This table gathers calculated density, lattice parameter a and density of states near the Fermi level for 9 crystals of space group P4/nmm that contain gold. The calculations were done in GPAW 26.7.0 with PBEsol.

| crystal | density (g/cm³) | a (Å) | DOS within 0.2 eV of the Fermi level (states/eV per atom) |
|---|---|---|---|
| CuAuBi | 13.26 | 4.227 | 0.36 |
| CuAuSb | 11.46 | 4.210 | 0.33 |
| AlAuTeSe | 7.97 | 3.801 | 0.27 |
| MnAuSb | 11.05 | 3.839 | 0.55 |
| CuAuAs | 11.11 | 4.098 | 0.36 |
| AgAuSb | 11.42 | 4.362 | 0.33 |
| ZrAuSiAs | 9.24 | 3.768 | 0.22 |
| LiAuSb | 8.21 | 4.639 | 0.47 |
| NbAu | 13.83 | 3.371 | 0.64 |

LiAuSb has the largest lattice parameter a here, 4.639 Å, while NbAu has the smallest lattice parameter a, 3.371 Å. In this table the lattice parameter a and the density of states near the Fermi level are not related in any clear way. If we split the table, the 4 crystals that contain antimony come to a mean lattice parameter a of 4.263 Å, compared with 3.853 Å for the others. The lattice parameter a is almost identical for AlAuTeSe and MnAuSb, 3.801 Å against 3.839 Å, yet their densities of states near the Fermi level differ clearly, 0.27 states/eV per atom against 0.55 states/eV per atom.